**Survey of net spin moments per atom across crystals that contain vanadium**

Calculations with optB88-vdW in SIESTA provided the net spin moments per atom of 8 crystals that contain vanadium, which are presented in the following table. The geometries were taken from an earlier relaxation with PBE+D3(BJ). The mean atomic mass requires no calculation of the kind reported here, since it is fixed by the chemical formula.

```
crystal    structure  net moment per atom (μB)  mean atomic mass (u)
VAsSe4         P-6m2                     0.162                  73.6
VWSe2S2        P-6m2                     0.119                  76.1
V2Pt3Se9S       P3m1                     0.166                  95.3
VPtSe2S2        C2/m                     0.199                  78.0
VCl2            C2/m                     0.000                  40.6
VW3SeS7         P3m1                     0.062                  75.5
VWS4           P-6m2                     0.095                  60.5
V2Mo2SeS7         Pm                     0.098                  49.8
```

On the whole, a higher mean atomic mass is accompanied by a larger net spin moment per atom. An exception is VW3SeS7. Its mean atomic mass (75.5 u) is higher than that of V2Mo2SeS7 (49.8 u), yet its net spin moment per atom, 0.062 μB, is smaller than the 0.098 μB of V2Mo2SeS7. VPtSe2S2 shows the largest net spin moment per atom in the set, 0.199 μB, while the smallest net spin moment per atom, 0.000 μB, is found for VCl2.